The table lists the outward shift of the neighbours, defect formation energy and maximum shift of a host atom of 7 germanium vacancies, calculated with PET-OMAD-S in UPET.

<table>
<tr><th>crystal</th><th>crystal structure</th><th>defect</th><th>mean outward shift of neighbours (Å)</th><th>defect formation energy (eV)</th><th>max. shift of a host atom (Å)</th></tr>
<tr><td>ScAuGe</td><td>P6_3mc</td><td>Ge vacancy, cell of 35 atoms</td><td>−0.1</td><td>2.170</td><td>0.20</td></tr>
<tr><td>Si2GeN4</td><td>R3m</td><td>Ge vacancy (4-fold site), cell of 27 atoms</td><td>0.1</td><td>9.018</td><td>0.12</td></tr>
<tr><td>Pt2SiGe</td><td>Pmma</td><td>Ge vacancy, cell of 31 atoms</td><td>0.0</td><td>1.184</td><td>0.15</td></tr>
<tr><td>MgTi2GeO6</td><td>R3</td><td>Ge vacancy, cell of 39 atoms</td><td>0.1</td><td>−0.666</td><td>0.36</td></tr>
<tr><td>SiGeSn</td><td>P3m1</td><td>Ge vacancy (next to 4 Sn), cell of 23 atoms</td><td>−0.4</td><td>1.106</td><td>0.44</td></tr>
<tr><td>LaIr3Ge2</td><td>P6/mmm</td><td>Ge vacancy, cell of 35 atoms</td><td>0.0</td><td>1.953</td><td>0.14</td></tr>
<tr><td>Ge3C</td><td>R3m</td><td>Ge vacancy (next to 1 C), cell of 27 atoms</td><td>0.1</td><td>−0.039</td><td>0.51</td></tr>
</table>

Crystals with a higher defect formation energy tend to have a smaller maximum shift of a host atom. Compare the Ge vacancy in ScAuGe and the Ge vacancy in Pt2SiGe: the Ge vacancy in ScAuGe has the higher defect formation energy, 2.170 eV against 1.184 eV, yet its maximum shift of a host atom of 0.20 Å is larger than the 0.15 Å found for the Ge vacancy in Pt2SiGe. In this set, the defect formation energy is highest for the Ge vacancy in Si2GeN4 (9.018 eV) and lowest for the Ge vacancy in MgTi2GeO6 (−0.666 eV).